Here are the minimum direct gap, volume per atom and density I calculated for 6 crystals that contain indium, using r2SCAN+D4 as implemented in the unnamed code. The mean atomic mass follows from the formula of each crystal and is not one of the calculated results.

```
crystal	structure	minimum direct gap (eV)	volume per atom (Å³)	mean atomic mass (u)	density (g/cm³)
InTe	R3m	0.8	36.33	121.2	5.54
InSe	R3m	0.8	29.84	96.9	5.39
InCuBr4	P2/m	0.7	26.93	83.0	5.12
InS	R3m	1.2	26.62	73.4	4.58
AlGaIn2P4	Cm	1.7	22.68	56.3	4.12
Mg2AlInO5	P6_3/mmc	3.4	11.24	30.0	4.44
```

Every crystal holds the same place whether the table is sorted by volume per atom or by mean atomic mass.